**Calculated static permittivity and formation energy of crystals that contain germanium**

The following table gives 11 crystals that contain germanium together with their static permittivity and formation energy, as obtained from r2SCAN calculations run in the unnamed code.

| crystal | structure | static relative permittivity | formation energy (eV/atom) |
|---|---|---|---|
| ThGeO4 | I4_1/a | 18.81 | -3.02 |
| TiSiGeSnO8 | P1 | 5.26 | -2.34 |
| Cd2SiGeO6 | R3 | 12.15 | -1.92 |
| Ti3GeN4O2 | P1 | 10.25 | -1.66 |
| SiGe3N4O2 | P1 | 6.77 | -0.95 |
| ZnBeGe2N4 | I-4 | 9.71 | -0.51 |
| ZnGa2GeN4 | I-42m | 10.01 | -0.49 |
| Mg2SiGeP4 | I-4 | 10.41 | -0.46 |
| Al2GeSe | I-42d | 12.17 | -0.44 |
| Mg2Ge2AsP3 | C2 | 10.99 | -0.39 |
| Ge3N4 | I-43d | 11.13 | -0.11 |

The formation energy and the static permittivity seem to vary independently in this set of crystals, with no clear pattern linking them. If we separate out the 4 crystals that contain silicon, their static permittivity averages 8.65, against 11.87 for the others. The static permittivity ranges from 5.26 for TiSiGeSnO8 up to 18.81 for ThGeO4.